Below are the density of states near the Fermi level and maximum atomic spin moment of 6 films with (001) faces. The calculations used AM05 as implemented in SIESTA. Before the calculations, each structure was relaxed using PBEsol.

| crystal | crystal structure | film | DOS within 0.2 eV of the Fermi level (states/eV per atom) | max. spin moment of an atom (μB) |
|---|---|---|---|---|
| Fe(001) | bcc | 7.0 Å | 1.19 | 3.072 |
| MnAs(001) | Pnma | 8.9 Å | 0.77 | 2.865 |
| CoPt(001) | Pmma | 18.2 Å | 1.15 | 1.913 |
| TiCr2S4(001) | C2/m | 5.3 Å | 0.80 | 1.476 |
| TiWMoSi6(001) | – | 10 Å, Ti at the surface | 0.57 | 0.264 |
| GaMo4S8(001) | F-43m | 14.5 Å | 0.54 | 0.003 |

The density of states near the Fermi level and the maximum atomic spin moment tend to rise together: a higher density of states near the Fermi level usually comes with a larger maximum atomic spin moment. CoPt(001) and MnAs(001) go against this tendency. CoPt(001) has the higher density of states near the Fermi level (1.15 states/eV per atom against 0.77 states/eV per atom), yet its maximum atomic spin moment is smaller: 1.913 μB against 2.865 μB. The maximum atomic spin moment ranges from 0.003 μB for GaMo4S8(001) to 3.072 μB for Fe(001).